# Calculated basal-plane Drude plasma energy, c-axis product of resistivity and mean free path and Fermi velocity of crystals that contain tin

The table below contains 6 crystals that contain tin, together with their basal-plane Drude plasma energy, c-axis product of resistivity and mean free path and Fermi velocity as calculated in VASP with PBEsol.

| crystal | structure | basal-plane Drude plasma energy (eV) | c-axis product of resistivity and mean free path (×10⁻¹⁶ Ω m²) | mean Fermi velocity (×10⁵ m/s) |
|---|---|---|---|---|
| Zr3Sn | I4/mmm | 4.224 | 14.9 | 3.2 |
| Au2PdSn | P-6m2 | 6.477 | 10.4 | 7.0 |
| NiCuSn | I4mm | 6.451 | 9.8 | 7.3 |
| NiPdSn2 | P-3m1 | 7.737 | 17.6 | 7.5 |
| AgSn3 | P-3m1 | 8.845 | 12.7 | 9.3 |
| CuSn3 | P4/mmm | 9.490 | 8.4 | 10.9 |

As a general tendency, the basal-plane Drude plasma energy is higher where the Fermi velocity is higher. One exception concerns NiCuSn and Au2PdSn. The Fermi velocity is higher for NiCuSn (7.3 ×10⁵ m/s) than for Au2PdSn (7.0 ×10⁵ m/s), while the basal-plane Drude plasma energy of NiCuSn, at 6.451 eV, is lower than that of Au2PdSn, at 6.477 eV. The highest Fermi velocity in the table belongs to CuSn3, at 10.9 ×10⁵ m/s, and the lowest to Zr3Sn, at 3.2 ×10⁵ m/s.